**On the substitution energy, change in volume per atom and distance to the site's neighbours of phosphorus-doped crystals**

The table below collects the substitution energy, change in volume per atom and distance to the site's neighbours of 12 phosphorus-doped crystals, all of them calculated with MACE-MPA-0 in MACE.

```
crystal  crystal structure                     defect  substitution energy (eV)  change in volume (%)  mean distance to neighbours (Å)
BN                wurtzite  P-doped, cell of 48 atoms                     8.352                   5.6                            1.793
Mg2Ge         antifluorite  P-doped, cell of 24 atoms                    −0.576                  −1.6                            2.772
GeSn                  P3m1  P-doped, cell of 24 atoms                    −0.001                  −0.7                            2.630
NbN              NiAs type  P-doped, cell of 36 atoms                     3.157                   2.1                            2.341
CuS               P6_3/mmc  P-doped, cell of 36 atoms                     0.875                  −0.1                            2.206
Sn2SeS3               Imm2  P-doped, cell of 24 atoms                     1.652                   0.9                            2.561
CdHgTeS                 P2  P-doped, cell of 24 atoms                     0.965                  −3.3                            2.579
SnSiO4                P2_1  P-doped, cell of 24 atoms                     4.646                  −0.5                            2.283
Hf5Te4                I4/m  P-doped, cell of 27 atoms                    −0.592                  −1.2                            2.696
CuO               P4_2/mmc  P-doped, cell of 32 atoms                     2.214                   2.5                            2.148
TaSiC2                P3m1  P-doped, cell of 36 atoms                    −0.555                   1.6                            2.354
C                 P6_3/mmc  P-doped, cell of 48 atoms                     3.624                   2.4                            1.700
```

The largest distance to the site's neighbours in the table belongs to P-doped Mg2Ge and the smallest to P-doped C, the two values being 2.772 Å and 1.700 Å. A tendency can be seen between the two properties, in that a larger distance to the site's neighbours usually comes with a smaller change in volume per atom. Compare P-doped NbN and P-doped CuS. Although the distance to the site's neighbours of P-doped NbN is larger (2.341 Å against 2.206 Å), its change in volume per atom (2.1 %) is larger than the −0.1 % of P-doped CuS. Although the distance to the site's neighbours of P-doped Sn2SeS3 (2.561 Å) is close to that of P-doped CdHgTeS (2.579 Å), the two are clearly apart in change in volume per atom, with 0.9 % against −3.3 %. The defect energies assume neutral defects and atoms exchanged with the pure elements.